Calculations with TPSS in VASP supplied the effective electron mass and band gap for the 8 crystals of four elements listed here. Relaxation of the crystal structures preceded these calculations and was carried out with LDA. The mean atomic mass in the table is not a result of the calculations. It follows directly from the chemical formula.

<table>
<tr><th>crystal</th><th>electron mass (mₑ)</th><th>mean atomic mass (u)</th><th>band gap (eV)</th></tr>
<tr><td>Mg3Cd4HgSe8 (Pm)</td><td>0.12</td><td>84.7</td><td>1.12</td></tr>
<tr><td>BaSrHf2O6 (Fm-3m)</td><td>0.44</td><td>67.8</td><td>3.84</td></tr>
<tr><td>La2GaInO6 (R-3)</td><td>0.54</td><td>55.8</td><td>3.85</td></tr>
<tr><td>Sr2TiSnO6 (P4mm)</td><td>2.95</td><td>43.8</td><td>3.27</td></tr>
<tr><td>AlGaIn2O6 (R3)</td><td>0.24</td><td>42.2</td><td>2.53</td></tr>
<tr><td>HfSiGeO6 (P2)</td><td>0.65</td><td>41.7</td><td>4.95</td></tr>
<tr><td>In2SiGeO7 (Cm)</td><td>0.31</td><td>40.2</td><td>2.91</td></tr>
<tr><td>SiGeSnO6 (P2)</td><td>0.51</td><td>35.0</td><td>3.36</td></tr>
</table>

Crystals with a larger band gap tend, on the whole, to have a larger effective electron mass as well. The trend fails for BaSrHf2O6 against Sr2TiSnO6: BaSrHf2O6 leads in band gap (3.84 eV against 3.27 eV), but its effective electron mass is smaller (0.44 mₑ against 2.95 mₑ). The effective electron mass ranges from 0.12 mₑ for Mg3Cd4HgSe8 to 2.95 mₑ for Sr2TiSnO6.